This table holds 17 single layers. For each one it gives the minimum direct gap, electron affinity and ionisation energy, as calculated with PBE0@PBE in GPAW 26.7.0. The crystal structures were relaxed beforehand with r2SCAN.

```json
[
  {"crystal": "BaIn2Te4", "minimum direct gap (eV)": 2.02, "electron affinity (eV)": 4.6, "ionisation energy (eV)": 6.4},
  {"crystal": "BaBi2Te4", "minimum direct gap (eV)": 2.45, "electron affinity (eV)": 4.2, "ionisation energy (eV)": 6.4},
  {"crystal": "BaSb2Te4", "minimum direct gap (eV)": 2.29, "electron affinity (eV)": 4.1, "ionisation energy (eV)": 6.0},
  {"crystal": "Pb3BiSb5Te12", "minimum direct gap (eV)": 1.95, "electron affinity (eV)": 3.9, "ionisation energy (eV)": 5.7},
  {"crystal": "ZrNCl", "minimum direct gap (eV)": 4.13, "electron affinity (eV)": 3.9, "ionisation energy (eV)": 7.7},
  {"crystal": "Sn3BiSb5Te12", "minimum direct gap (eV)": 1.57, "electron affinity (eV)": 3.9, "ionisation energy (eV)": 5.4},
  {"crystal": "ZnMoTeO6", "minimum direct gap (eV)": 5.38, "electron affinity (eV)": 3.9, "ionisation energy (eV)": 9.1},
  {"crystal": "Bi2Te3", "minimum direct gap (eV)": 2.17, "electron affinity (eV)": 3.8, "ionisation energy (eV)": 5.9},
  {"crystal": "Sb2Te3", "minimum direct gap (eV)": 1.67, "electron affinity (eV)": 3.8, "ionisation energy (eV)": 5.4},
  {"crystal": "PbBr2", "minimum direct gap (eV)": 4.79, "electron affinity (eV)": 3.6, "ionisation energy (eV)": 8.0},
  {"crystal": "Ga3In3Te2Se4", "minimum direct gap (eV)": 2.64, "electron affinity (eV)": 3.5, "ionisation energy (eV)": 6.4},
  {"crystal": "PbI2", "minimum direct gap (eV)": 4.30, "electron affinity (eV)": 3.3, "ionisation energy (eV)": 7.3},
  {"crystal": "Al3Se2S", "minimum direct gap (eV)": 3.41, "electron affinity (eV)": 3.3, "ionisation energy (eV)": 6.7},
  {"crystal": "GaTe", "minimum direct gap (eV)": 3.18, "electron affinity (eV)": 3.2, "ionisation energy (eV)": 6.0},
  {"crystal": "GaS", "minimum direct gap (eV)": 4.35, "electron affinity (eV)": 3.1, "ionisation energy (eV)": 7.1},
  {"crystal": "WSe2", "minimum direct gap (eV)": 2.65, "electron affinity (eV)": 3.0, "ionisation energy (eV)": 5.7},
  {"crystal": "Mg2Br3Cl", "minimum direct gap (eV)": 5.52, "electron affinity (eV)": 2.5, "ionisation energy (eV)": 8.0}
]
```

Mg2Br3Cl has the largest minimum direct gap in the table, 5.52 eV. Sn3BiSb5Te12 has the smallest, 1.57 eV. Crystals with a larger minimum direct gap mostly have a higher ionisation energy as well. There are exceptions.

Among the departures from this tendency is WSe2. Its minimum direct gap of 2.65 eV exceeds the 2.02 eV of BaIn2Te4, whereas its ionisation energy (5.7 eV) is lower than the 6.4 eV found for BaIn2Te4. Compare GaTe with BaBi2Te4 as well. Their minimum direct gaps are 3.18 eV and 2.45 eV, so the minimum direct gap of GaTe is larger. Their ionisation energies are 6.0 eV and 6.4 eV. The ionisation energy of GaTe is thus lower, which again goes against the trend. The mean minimum direct gap is 1.87 eV for the 4 crystals that contain antimony, and 3.61 eV for the rest.